Calculated values of the minimum optical phonon frequency and maximum zone-centre phonon frequency without LO shift for 8 crystals of two elements are summarized below. The calculations used MACE-MPA-0+D3(BJ) as implemented in MACE. The mean atomic mass is given for reference and follows from the formula, not from the calculations.

```
crystal  structure  mean atomic mass (u)  min. optical phonon at Γ (cm⁻¹)  max. phonon at Γ, no LO shift (cm⁻¹)
Sn3N4       P6_3/m                    59                            −79.5                                 730.1
SiO2         I-42d                    20                            146.0                                1071.7
InTe           R3m                   121                             34.7                                 196.1
SnO2      I4_1/amd                    50                            127.0                                 645.6
MgS         P6_3mc                    28                             59.7                                 413.5
BeBr2         Ibam                    56                             51.4                                 603.5
CoSi         P2_13                    44                            197.5                                 441.4
BiS2          C2/m                    91                             26.2                                 481.9
```

In general, the minimum optical phonon frequency is lower where the mean atomic mass is higher, with some exceptions. An example that departs from the trend is InTe. Its mean atomic mass of 121 u lies above the 59 u of Sn3N4, yet its minimum optical phonon frequency is higher: 34.7 cm⁻¹ against −79.5 cm⁻¹. The minimum optical phonon frequency ranges from −79.5 cm⁻¹ for Sn3N4 to 197.5 cm⁻¹ for CoSi.

The phonon frequencies listed here follow the usual convention, in which imaginary values are reported as negative numbers. A structure with such a frequency is not stable in this form.